Each row gives the calculated outward shift of the neighbours and defect formation energy of one of 10 point defects in crystals that contain carbon (PET-OMAD-S, UPET).

```
crystal    crystal structure                                                               defect  mean outward shift of neighbours (Å)  defect formation energy (eV)
Ge3C                     R3m                                   Ge-on-C antisite, cell of 28 atoms                                 0.311                           0.4
Ti4CN3                  Pmmm                                    N-on-C antisite, cell of 32 atoms                                 0.021                          -1.9
TiTaNbC3                Imm2                                  Nb-on-Ti antisite, cell of 30 atoms                                 0.031                           0.9
SrHfB2C2               P-3m1                                         Sr vacancy, cell of 23 atoms                                -0.004                          -0.8
SnGeSiC                 P3m1                                  Sn-on-Ge antisite, cell of 36 atoms                                 0.112                           0.9
TiTaC2                P4/mmm                                         Ti vacancy, cell of 31 atoms                                 0.043                           6.5
HfTiCN                P4/mmm  Ti vacancy, −1% biaxial strain in the (001) plane, cell of 31 atoms                                 0.094                           5.8
NbSiC2                   R3m                                  Nb-on-Si antisite, cell of 28 atoms                                 0.147                           0.4
ZrHfAl4C5                R3m                    Hf-on-Al antisite (site 2 of 4), cell of 33 atoms                                 0.085                          -0.3
Ta3Nb2C5                C2/m                                         Nb vacancy, cell of 29 atoms                                -0.001                           4.2
```

Sorting by outward shift of the neighbours gives no clear order in defect formation energy. The defects are neutral, and their energies are for atoms exchanged with the pure elements.